**Mean nearest-neighbour distance and density of crystals of space group P2_1/m**

The values of mean nearest-neighbour distance and density shown here for 6 crystals of space group P2_1/m were obtained from calculations with PBE, run in VASP 6.6.1.

```
crystal    mean nearest-neighbour distance (Å)  density (g/cm³)
Na2ScPCO7                                1.629            2.466
ZrSi2N4                                  1.790            3.824
LaPTe3                                   2.655            6.095
LaAsTe3                                  2.769            6.348
LaSbTe3                                  2.915            6.374
In2NiPd                                  2.680            9.309
```

The mean nearest-neighbour distance ranges from 1.629 Å for Na2ScPCO7 to 2.915 Å for LaSbTe3. Crystals with a larger mean nearest-neighbour distance tend to have a higher density as well, though not in every case. The comparison of LaAsTe3 with In2NiPd runs against the tendency: the mean nearest-neighbour distance of LaAsTe3 is larger (2.769 Å against 2.680 Å), whereas its density is lower (6.348 g/cm³ against 9.309 g/cm³).